Calculations with PBEsol in the unnamed code gave the band gap, ionisation energy, mean nearest-neighbour distance and surface energy of the 13 films with (110) faces that contain nitrogen listed here.

```json
[
  {"crystal": "ZnCN2(110)", "crystal structure": "I-42d", "film": "9.3 Å", "band gap (eV)": 3.232, "ionisation energy (eV)": 6.18, "mean nearest-neighbour distance (Å)": 1.40, "surface energy (J/m²)": 0.4},
  {"crystal": "Ba3ZnN2O(110)", "crystal structure": "P4/mmm", "film": "8.6 Å", "band gap (eV)": 0.439, "ionisation energy (eV)": 2.41, "mean nearest-neighbour distance (Å)": 2.25, "surface energy (J/m²)": 0.4},
  {"crystal": "YSc3InN5(110)", "crystal structure": "I4mm", "film": "6.9 Å", "band gap (eV)": 0.851, "ionisation energy (eV)": 3.58, "mean nearest-neighbour distance (Å)": 2.21, "surface energy (J/m²)": 1.1},
  {"crystal": "YSc2N3(110)", "crystal structure": "I4/mmm", "film": "4.6 Å", "band gap (eV)": 0.283, "ionisation energy (eV)": 2.96, "mean nearest-neighbour distance (Å)": 2.15, "surface energy (J/m²)": 1.1},
  {"crystal": "ScAlN2(110)", "crystal structure": "P4/mmm", "film": "19.3 Å", "band gap (eV)": 0.949, "ionisation energy (eV)": 3.66, "mean nearest-neighbour distance (Å)": 2.10, "surface energy (J/m²)": 1.1},
  {"crystal": "GaAlN2(110)", "crystal structure": "P4/mmm", "film": "12.4 Å", "band gap (eV)": 0.882, "ionisation energy (eV)": 4.40, "mean nearest-neighbour distance (Å)": 2.05, "surface energy (J/m²)": 1.2},
  {"crystal": "HfNF(110)", "crystal structure": "half-Heusler", "film": "5.4 Å", "band gap (eV)": 2.752, "ionisation energy (eV)": 5.01, "mean nearest-neighbour distance (Å)": 2.15, "surface energy (J/m²)": 1.3},
  {"crystal": "NaPN2(110)", "crystal structure": "I-42d", "film": "7.0 Å", "band gap (eV)": 2.905, "ionisation energy (eV)": 5.22, "mean nearest-neighbour distance (Å)": 1.79, "surface energy (J/m²)": 1.5},
  {"crystal": "ScN(110)", "crystal structure": "zinc blende", "film": "10.3 Å", "band gap (eV)": 1.598, "ionisation energy (eV)": 3.64, "mean nearest-neighbour distance (Å)": 2.05, "surface energy (J/m²)": 1.7},
  {"crystal": "Mg2SbN3(110)", "crystal structure": "Cmc2_1", "film": "15.4 Å", "band gap (eV)": 1.201, "ionisation energy (eV)": 5.51, "mean nearest-neighbour distance (Å)": 1.99, "surface energy (J/m²)": 1.7},
  {"crystal": "Si2N2O(110)", "crystal structure": "Cmc2_1", "film": "4.7 Å", "band gap (eV)": 3.389, "ionisation energy (eV)": 6.82, "mean nearest-neighbour distance (Å)": 1.64, "surface energy (J/m²)": 1.9},
  {"crystal": "GaN(110)", "crystal structure": "zinc blende", "film": "14.6 Å", "band gap (eV)": 1.555, "ionisation energy (eV)": 5.82, "mean nearest-neighbour distance (Å)": 1.92, "surface energy (J/m²)": 1.9},
  {"crystal": "AlN(110)", "crystal structure": "zinc blende", "film": "13.9 Å", "band gap (eV)": 2.657, "ionisation energy (eV)": 5.69, "mean nearest-neighbour distance (Å)": 1.86, "surface energy (J/m²)": 2.4}
]
```

Si2N2O(110) had the largest band gap in the table (3.389 eV), and YSc2N3(110) had the smallest band gap (0.283 eV). Crystals with a higher ionisation energy mostly had a larger band gap as well. One exception was GaN(110): its ionisation energy was higher than that of HfNF(110) (5.82 eV against 5.01 eV), yet its band gap was smaller (1.555 eV against 2.752 eV). A further case was recorded for GaAlN2(110) and ScN(110): although the ionisation energy of GaAlN2(110) (4.40 eV) was higher than that of ScN(110) (3.64 eV), the band gap of GaAlN2(110) (0.882 eV) was smaller than that of ScN(110) (1.598 eV). The 4 crystals that contain scandium had a mean band gap of 0.920 eV, the others one of 2.112 eV.